Summary of density of states near the Fermi level and formation energy for crystals that contain platinum

The following table contains calculated values of the density of states near the Fermi level and formation energy for 20 crystals that contain platinum. The calculations were performed in Quantum ESPRESSO 7.5 with PBEsol. The mean atomic mass is included for reference. It is determined by the formula, not by the calculations.

| crystal | structure | DOS within 0.2 eV of the Fermi level (states/eV per atom) | formation energy (eV/atom) | mean atomic mass (u) |
|---|---|---|---|---|
| PtIrSiGe | Pmn2_1 | 0.1 | -0.6201 | 122.00 |
| Pt2Ge | P-62m | 0.2 | -0.3763 | 154.26 |
| PdPtGe | Amm2 | 0.2 | -0.5011 | 124.71 |
| Ni3PtSi4 | Pm | 0.3 | -0.6046 | 60.44 |
| Al3NiPtRu | P4mm | 0.3 | -0.7867 | 72.63 |
| Cu4Ag3Pt | R3m | 0.3 | 0.0444 | 96.61 |
| NiPtSi4 | R-3m | 0.3 | -0.4395 | 61.02 |
| TaPt6SiGe | P-6 | 0.3 | -0.4476 | 161.35 |
| ZrPtSiP | P4/nmm | 0.4 | -0.7789 | 86.34 |
| CuPtS2 | P-3m1 | 0.5 | -0.1330 | 80.69 |
| CaZrPt4 | F-43m | 0.6 | -0.8108 | 151.94 |
| Fe2NiPt | P2/m | 0.8 | -0.0632 | 91.37 |
| Fe2Ni2PdPt3 | Pmm2 | 0.9 | -0.1537 | 115.09 |
| CoCu2Pt | Pmmm | 1.1 | 0.0614 | 95.28 |
| NiPt | R-3m | 1.5 | -0.0437 | 126.89 |
| Nb6GaPt | Pm-3 | 1.5 | -0.3287 | 102.78 |
| Ni3Pt | Pmmm | 1.6 | -0.0336 | 92.79 |
| CoNiPtRu | Pmmm | 1.6 | 0.1056 | 103.44 |
| Ni3Pd2PtRu2 | Pmm2 | 1.6 | 0.1757 | 98.27 |
| NiPtIrRu | Pmmm | 1.6 | 0.1004 | 136.77 |

At 0.1757 eV/atom, the formation energy of Ni3Pd2PtRu2 is the highest in this set. That of CaZrPt4, at -0.8108 eV/atom, is the lowest. The data indicate that formation energy and density of states near the Fermi level tend to increase together. A higher formation energy is mostly accompanied by a higher density of states near the Fermi level. This does not hold for Pt2Ge and CaZrPt4. The formation energy is -0.3763 eV/atom for Pt2Ge and -0.8108 eV/atom for CaZrPt4, whereas the density of states near the Fermi level is 0.2 states/eV per atom for Pt2Ge and 0.6 states/eV per atom for CaZrPt4, so that the density of states near the Fermi level of Pt2Ge is lower.